### Calculated shear modulus and Debye temperature of crystals of space group I-4m2

Below are 16 crystals of space group I-4m2 with their shear modulus and Debye temperature. The values come from PBEsol calculations run in VASP 6.6.1. No calculation lies behind the mean atomic mass. It follows directly from the formula.

\begin{tabular}{lrrr}
\hline
crystal & shear modulus (GPa) & mean atomic mass (u) & elastic Debye temperature (K) \\
\hline
CsAlF4 & 6.7 & 39.3 & 174.2 \\
In3SbN2 & 7.0 & 82.4 & 127.1 \\
Mg3Te2Se & 12.5 & 67.8 & 197.4 \\
Hg5SeS4 & 15.2 & 121.0 & 159.4 \\
ZnCd2Te2Se & 17.2 & 104.1 & 186.0 \\
Al2AgAsSe2 & 22.6 & 65.8 & 258.2 \\
AlIn4As5 & 28.2 & 86.1 & 255.6 \\
AlGa2Sb2P & 34.2 & 73.5 & 301.3 \\
CaCoNiGe2 & 52.0 & 60.6 & 378.0 \\
Ga3AsN2 & 56.4 & 52.0 & 420.3 \\
AlGa2PN2 & 77.5 & 37.6 & 569.8 \\
TiSi2C3 & 81.8 & 23.3 & 724.4 \\
ZrSi2SnO8 & 94.9 & 32.8 & 653.0 \\
TiSi2SnO8 & 97.0 & 29.2 & 692.9 \\
HfSi2SnO8 & 99.8 & 40.1 & 604.6 \\
WMoC & 190.3 & 97.3 & 544.0 \\
\hline
\end{tabular}

As a rule here, the Debye temperature is higher in crystals whose shear modulus is higher. WMoC and TiSi2C3 go against this. Although WMoC has the higher shear modulus of the two (190.3 GPa and 81.8 GPa), its Debye temperature of 544.0 K is lower than the 724.4 K of TiSi2C3. Taken as a group, the 4 crystals that contain silicon have a mean Debye temperature of 668.7 K. The remaining crystals have a mean of 297.6 K.

Such calculations leave open whether every one of these crystals can be made. Some of them exist only on paper.